For 6 crystals that contain lead, the effective hole mass, minimum direct gap and effective electron mass given below were computed with VASP at the mBJ level. The crystal structures were relaxed beforehand with r2SCAN+rVV10.

| crystal | hole mass (mₑ) | minimum direct gap (eV) | electron mass (mₑ) |
|---|---|---|---|
| GeSnPb2F8 (P4mm) | 2.75 | 4.33 | 0.75 |
| HgPbSe2 (Cm) | 0.60 | 1.37 | 0.48 |
| ZnPbSe2 (Cm) | 0.35 | 1.62 | 0.21 |
| PbS (Cmcm) | 0.27 | 1.75 | 0.28 |
| CdPbSe2 (Cm) | 0.22 | 1.54 | 0.39 |
| MgPbSe2 (Cm) | 0.20 | 1.50 | 0.18 |

Among the crystals considered, GeSnPb2F8 has the largest effective hole mass (2.75 mₑ), while MgPbSe2 has the smallest (0.20 mₑ). The effective hole mass generally follows the effective electron mass, being larger in crystals whose effective electron mass is larger. One departure from the trend concerns CdPbSe2 and ZnPbSe2: the effective electron mass of CdPbSe2 is larger (0.39 mₑ versus 0.21 mₑ), yet its effective hole mass (0.22 mₑ) is smaller than that of ZnPbSe2 (0.35 mₑ). Substitution down a single group, as in ZnPbSe2 0.35 mₑ, CdPbSe2 0.22 mₑ, HgPbSe2 0.60 mₑ, affects the effective hole mass in a non-monotonic manner.